### Tungsten-doped crystals compared by substitution energy and gap between filled and empty levels

For 11 tungsten-doped crystals the table gives substitution energy and gap between filled and empty levels. The numbers were calculated with r2SCAN, run in the unnamed plane-wave code.

| crystal | crystal structure | defect | substitution energy (eV) | gap between filled and empty levels (eV) |
|---|---|---|---|---|
| GaP | zinc blende | W-doped, cell of 32 atoms | 3.108 | 0.000 |
| ZnS | P6_3mc | W-doped, cell of 32 atoms | 4.747 | 0.335 |
| InCuSe2 | I-42d | W-doped, cell of 40 atoms | 3.258 | 0.000 |
| CaF2 | fluorite | W-doped, cell of 24 atoms | 10.864 | 0.705 |
| SrTiO3 | I4/mcm | W-doped, cell of 40 atoms | 9.054 | 0.000 |
| SiC | P6_3mc | W-doped, cell of 32 atoms | 4.649 | 0.298 |
| Cu2ZnSnS4 | I-42m | W-doped, cell of 40 atoms | 1.021 | 0.207 |
| Nb6AsP5 | C2 | W-doped, cell of 60 atoms | 1.244 | 0.000 |
| ZnSnP2 | I-42d | W-doped, cell of 32 atoms | 1.687 | 0.398 |
| LaVO4 | P2_1/c | W-doped, cell of 24 atoms | 2.538 | 0.580 |
| PbTe | rock salt | W-doped, cell of 32 atoms | 4.144 | 0.000 |

Knowing the substitution energy here tells you little about the gap between filled and empty levels.

All defects here are neutral. Their energies are for atoms exchanged with the pure elements.